For 13 crystals that contain tungsten I calculated the band gap and minimum optical phonon frequency with PBE+D3(BJ), using VASP 6.6.1, and the following table sets out the results.

```
crystal    structure  band gap (eV)  min. optical phonon at Γ (cm⁻¹)
WP2           I4/mmm          0.000                              177
WMoSe4          Pmmn          0.788                               28
WSeS          P6_3mc          0.816                               29
WMo3Se3S5         Pm          0.744                               32
W4TeSe7         P3m1          0.683                               18
WS2         P6_3/mmc          0.894                               30
WSi2          I4/mmm          0.000                              269
Cu2WSe2S2       Fmm2          1.180                               72
WSe2        P6_3/mmc          0.863                               27
NbWS4          P-6m2          0.000                               28
TaWS4          P-6m2          0.000                               26
Cu2WS4         P-42m          1.249                               91
W3MoTe2S6         Pm          0.508                               27
```

In this set, the minimum optical phonon frequency and the band gap appear to vary independently of each other. The minimum optical phonon frequency ranges from 18 cm⁻¹ for W4TeSe7 up to 269 cm⁻¹ for WSi2. Calculations of this kind leave open whether each of these crystals can be made. A few exist only on paper.